### A survey of crystals that contain nitrogen: computed minimum direct gaps

Gathered in the table are 13 crystals that contain nitrogen, together with their minimum direct gaps as calculated with VASP 6.6.1 using r2SCAN0. All crystals were first relaxed at the r2SCAN level, and these structures were then used throughout. Only the mean atomic mass is independent of the calculations, being determined by the formula alone.

| crystal | minimum direct gap (eV) | mean atomic mass (u) |
|---|---|---|
| Si2N2O (Cmc2_1) | 7.64 | 20 |
| Y2CN2O2 (P-3m1) | 6.11 | 36 |
| Mg3Al2N4 (C2/c) | 5.27 | 20 |
| ScAlGa2N4 (Pm) | 5.02 | 33 |
| InAlN2 (I-42d) | 3.52 | 42 |
| Y3InN4 (R-3m) | 3.49 | 55 |
| YN (P6_3/mmc) | 2.97 | 51 |
| Sc2AlN3 (C2/m) | 2.54 | 26 |
| Y6ScInN8 (P2/m) | 2.46 | 50 |
| GaBPN (Pmc2_1) | 2.35 | 31 |
| Y6ScBN8 (P2/m) | 2.28 | 44 |
| Al3AsPN (Imm2) | 2.15 | 33 |
| Al4P3N (Amm2) | 1.40 | 27 |

The minimum direct gap spans the range from 1.40 eV for Al4P3N to 7.64 eV for Si2N2O. No consistent connection between the minimum direct gap and the mean atomic mass emerges from these data. A mean minimum direct gap of 1.97 eV is found for the 3 crystals that contain phosphorus, whereas the others reach an average of 4.13 eV. Calculations of this kind do not show whether all of these crystals can be made, and some of them exist only on paper.